### Calculated defect formation energy, outward shift of the neighbours and maximum shift of a host atom of point defects in crystals that contain lanthanum

Calculations with SevenNet-0 in SevenNet give the defect formation energy, outward shift of the neighbours and maximum shift of a host atom of the 15 point defects in crystals that contain lanthanum collected in the table.

```
crystal   crystal structure                                                                defect  defect formation energy (eV)  mean outward shift of neighbours (Å)  max. shift of a host atom (Å)
LaYAl2O6                R32                                   Al-on-La antisite, cell of 40 atoms                           4.6                                -0.514                            0.5
LaZnPO                 Pmmn  P vacancy, +0.5% biaxial strain in the (100) plane, cell of 31 atoms                           2.0                                -0.251                            0.3
KLaTe2                 R-3m                                    La-on-K antisite, cell of 28 atoms                          -0.7                                -0.226                            0.2
LaCuTeO              P4/nmm                                          Cu vacancy, cell of 31 atoms                          -0.2                                -0.030                            0.1
La2MgIn9              P-3m1     Mg-on-In antisite (next to 8 In, 3 La and 1 Mg), cell of 36 atoms                           0.2                                -0.030                            0.1
LaCu2                P6/mmm                                          La vacancy, cell of 35 atoms                           2.8                                -0.015                            0.1
La2BiTe            I4_1/amd                                   Bi-on-Te antisite, cell of 32 atoms                           1.1                                -0.001                            0.0
LaLuO3                P-3m1                            O vacancy (12-fold site), cell of 29 atoms                           6.2                                -0.001                            0.2
LaBi2IO4             P4/mmm                                           I vacancy, cell of 31 atoms                           1.2                                 0.003                            0.0
RbLaS2                 R-3m  Rb vacancy, −2% biaxial strain in the (0001) plane, cell of 27 atoms                           2.2                                 0.045                            0.1
LaAlO3                 R-3c                                          Al vacancy, cell of 39 atoms                          11.3                                 0.080                            0.1
LaAs              rock salt                                          As vacancy, cell of 31 atoms                          -0.3                                 0.129                            0.1
KLaHf2O6              I-42m                                   La-on-Hf antisite, cell of 40 atoms                           3.9                                 0.188                            0.3
LaCuO2                 R-3m                                          Cu vacancy, cell of 31 atoms                           1.1                                 0.229                            0.2
La2C2IBr                  –                     La vacancy (5-fold site), sheet, cell of 23 atoms                           3.1                                 0.265                            0.5
```

Of all the crystals listed, the La vacancy in La2C2IBr has the largest outward shift of the neighbours (0.265 Å) and the Al-on-La antisite in LaYAl2O6 the smallest (-0.514 Å). In this table, defect formation energy and outward shift of the neighbours show no clear relation to each other.

The defects are neutral, and their energies refer to atoms exchanged with the pure elements.